# Calculated values: defect formation energy, gap between filled and empty levels and maximum shift of a host atom of point defects in crystals that contain tungsten

The table lists the defect formation energy, gap between filled and empty levels and maximum shift of a host atom of 14 point defects in crystals that contain tungsten, calculated with rVV10 in the unnamed plane-wave code.

| crystal | crystal structure | defect | defect formation energy (eV) | gap between filled and empty levels (eV) | max. shift of a host atom (Å) |
|---|---|---|---|---|---|
| WMo3Te7S | Cm | Te vacancy (site 1 of 7), cell of 23 atoms | 2.5 | 0.197 | 0.171 |
| W3MoS8 | P-6m2 | S vacancy (site 2 of 4), cell of 47 atoms | 3.2 | 0.409 | 0.055 |
| WTeS | P-6m2 | W vacancy (next to 6 S), cell of 35 atoms | 4.2 | 0.000 | 0.236 |
| WMoSe2S2 | Pm | S vacancy (site 2 of 4), cell of 23 atoms | 3.3 | 0.427 | 0.082 |
| WMo3Te8 | P-6m2 | W-on-Te antisite (site 3 of 4), cell of 36 atoms | 4.4 | 0.000 | 0.177 |
| W4Te7Se | Cm | Se-on-Te antisite (site 3 of 7), cell of 24 atoms | -0.6 | 0.703 | 0.060 |
| WMo3Te4Se4 | Imm2 | W-on-Mo antisite (next to 3 Se and 3 Te), cell of 24 atoms | 0.5 | 0.714 | 0.014 |
| WSe2 | P6_3/mmc | W-on-Se antisite, cell of 24 atoms | 4.8 | 0.000 | 0.157 |
| WMoTe3S | P3m1 | Te interstitial, cell of 25 atoms | 4.2 | 0.000 | 0.510 |
| W3MoTeSe7 | Cm | Se vacancy (site 3 of 7), cell of 23 atoms | 3.1 | 0.504 | 0.102 |
| W2TeSe3 | Imm2 | W-on-Te antisite, cell of 24 atoms | 4.5 | 0.000 | 0.218 |
| WTeSe | P6_3mc | W-on-Te antisite, cell of 24 atoms | 4.4 | 0.000 | 0.256 |
| WMo3Te5S3 | Cm | Mo vacancy (site 3 of 3), cell of 23 atoms | 4.0 | 0.142 | 1.876 |
| W4Se7S | Pm | W vacancy (site 2 of 4), cell of 23 atoms | 4.1 | 0.119 | 0.444 |

Of all entries, the largest maximum shift of a host atom belongs to the Mo vacancy in WMo3Te5S3 (1.876 Å) and the smallest maximum shift of a host atom to the W-on-Mo antisite in WMo3Te4Se4 (0.014 Å). In most pairs of crystals, the one whose gap between filled and empty levels is larger has the smaller maximum shift of a host atom. One departure from the trend concerns the Mo vacancy in WMo3Te5S3 and the W-on-Te antisite in WMo3Te8. The gap between filled and empty levels is 0.142 eV for the Mo vacancy in WMo3Te5S3 and 0.000 eV for the W-on-Te antisite in WMo3Te8, while the maximum shift of a host atom is 1.876 Å and 0.177 Å respectively, so the maximum shift of a host atom of the Mo vacancy in WMo3Te5S3 is larger. The energies listed apply to neutral defects, taking the pure elements as the source and sink of exchanged atoms.